### Minimum direct gap and electron affinity in a set of films with (001) faces

Below you'll find minimum direct gap and electron affinity of 11 films with (001) faces, as calculated with HSE06@PBE in GPAW 26.7.0. Before these runs, all structures were relaxed with PBEsol.

| crystal | crystal structure | film | minimum direct gap (eV) | electron affinity (eV) |
|---|---|---|---|---|
| NaCl(001) | – | 14 Å, Na at the surface | 6.36 | 1.35 |
| Li2PtF6(001) | P4_2/mnm | 9.2 Å | 4.71 | 3.84 |
| MgTa2O6(001) | P4_2/mnm | 9.2 Å | 4.60 | 4.28 |
| MgS(001) | rock salt | 12.9 Å | 4.27 | 2.32 |
| GeO2(001) | P4_12_12 | 5.4 Å | 3.81 | 5.65 |
| Na3PS4(001) | – | 14 Å, S at the surface | 3.56 | 2.90 |
| YGaO3(001) | C2/m | 18.1 Å | 3.25 | 4.65 |
| PbSe(001) | rock salt | 6.1 Å | 1.60 | 3.01 |
| LiMgN(001) | Pnma | 10.0 Å | 1.46 | 2.36 |
| RuSe2(001) | Pa-3 | 8.9 Å | 1.41 | 4.14 |
| PbS(001) | rock salt | 14.8 Å | 1.12 | 3.35 |

Of all entries, GeO2(001) shows the largest electron affinity, 5.65 eV, and NaCl(001) the smallest, 1.35 eV. Electron affinity and minimum direct gap show no clear relation here. If you take the 3 crystals that contain oxygen, their electron affinity averages 4.86 eV, while the rest come to 2.91 eV. Take MgS(001) and LiMgN(001): almost equal in electron affinity, at 2.32 eV and 2.36 eV, but clearly apart in minimum direct gap, at 4.27 eV and 1.46 eV.